### Calculated Debye temperature, lattice parameter c and minimum direct gap for crystals of space group R-3c

This section reports calculated Debye temperature, lattice parameter c and minimum direct gap for 8 crystals of space group R-3c. All values come from r2SCAN calculations carried out in the unnamed plane-wave code.

| crystal | elastic Debye temperature (K) | c (Å) | minimum direct gap (eV) |
|---|---|---|---|
| Rh2O3 | 569.7 | 13.88 | 1.21 |
| In2S3 | 283.5 | 17.73 | 1.23 |
| Ga2S3 | 351.8 | 16.67 | 1.25 |
| AlInO3 | 549.6 | 12.84 | 2.81 |
| MnCO3 | 547.2 | 15.55 | 3.49 |
| Ga2O3 | 627.0 | 13.44 | 3.81 |
| CdCO3 | 399.4 | 16.29 | 4.40 |
| GaBO3 | 785.0 | 14.20 | 5.04 |

As a rule, though not without exceptions, the crystals with a higher Debye temperature are those with a smaller lattice parameter c. One departure from the trend involves GaBO3 and AlInO3. The Debye temperature is 785.0 K for GaBO3 and 549.6 K for AlInO3, whereas the lattice parameter c is 14.20 Å and 12.84 Å respectively, so the lattice parameter c of GaBO3 is larger despite its higher Debye temperature. In terms of Debye temperature, GaBO3 (785.0 K) and In2S3 (283.5 K) mark the two ends of the range.